This table collects calculated net spin moments per atom for 20 crystals of four elements. The method throughout is WC, and the program is GPAW 26.7.0. All structures were first relaxed with PBE. Only then were the listed properties calculated, with a different method. The mean atomic mass is not a result of the calculations. It follows directly from the chemical formula.

```
crystal      structure  mean atomic mass (u)  net moment per atom (μB)
Sc3GaCu2O8        R-3m                    33                     0.132
Mn4AlGaB4         C2/m                    36                     0.158
CaMgV2P4        P4/mmm                    36                     0.227
Mn4AlGaC4         C2/m                    36                     0.899
MnFeAgO4          Imma                    40                     1.001
CrMoCN             R3m                    43                     0.311
Mn4AlGaP4         C2/m                    44                     0.185
NbFeSn2O6         Pmm2                    48                     0.499
Sr2HfRuO6       P4/mmm                    55                     0.184
AlFeBi2O6         Amm2                    60                     0.499
ScFeBi2O6           Cm                    61                     0.497
TiFeBi2O6         Amm2                    62                     0.401
BaRu2PbO6         Imm2                    64                     0.353
NbFePb2O6         Pmm2                    66                     0.499
InFe2Co4Ge      P4/nmm                    67                     1.347
RbLaMn4As4        C2/m                    74                     0.000
TiGaInAs3         P3m1                    76                     0.158
Cd3CoAgRu3        P4mm                   101                     0.318
Ni2Cu3PtIr3       P31m                   120                     0.214
Cd3CoAgPt3        P4mm                   136                     0.215
```

No clear connection between the net spin moment per atom and the mean atomic mass can be seen in these data. The 7 crystals that contain iron have a mean net spin moment per atom of 0.678 μB. For the others the mean is 0.258 μB.